For 14 crystals that contain gallium, the table gives the minimum direct gaps. These are calculated values, obtained with SCAN in VASP. The atomic positions and cell shapes come from an earlier relaxation with PBEsol. Unlike the other columns, the mean atomic mass needs no calculation of this kind, since the formula alone fixes it.

| crystal | structure | minimum direct gap (eV) | mean atomic mass (u) |
|---|---|---|---|
| NbGaO4 | P2_1/c | 2.7 | 38 |
| Ga5InN6 | P3m1 | 1.1 | 46 |
| GaCuPCl | I2_12_12_1 | 1.2 | 50 |
| AlGaIn2S6 | P-6m2 | 0.8 | 52 |
| Sc3GaN4 | R-3m | 2.0 | 33 |
| Al3GaO6 | Cm | 4.9 | 25 |
| AlGaInSb3 | Pmm2 | 0.3 | 96 |
| Ga4SbAs3 | P-43m | 0.2 | 78 |
| AlGaInSb3 | Imm2 | 0.3 | 96 |
| GaF3 | R-3c | 5.9 | 32 |
| Ga3In2N5 | R3m | 0.4 | 51 |
| GaPO4 | I-4 | 5.6 | 27 |
| AlGaIn2O6 | P-6m2 | 2.7 | 42 |
| AlGaIn2As4 | Pmm2 | 0.6 | 78 |

On the whole, the mean atomic mass is lower where the minimum direct gap is larger, although this is a tendency and not a strict rule. GaF3 and Al3GaO6 go against the tendency. Although the minimum direct gap of GaF3 is larger (5.9 eV versus 4.9 eV), its mean atomic mass is higher than that of Al3GaO6 (32 u versus 25 u). If we take the 4 crystals that contain oxygen, their minimum direct gap averages 4.0 eV. For the rest of the table the average is 1.3 eV.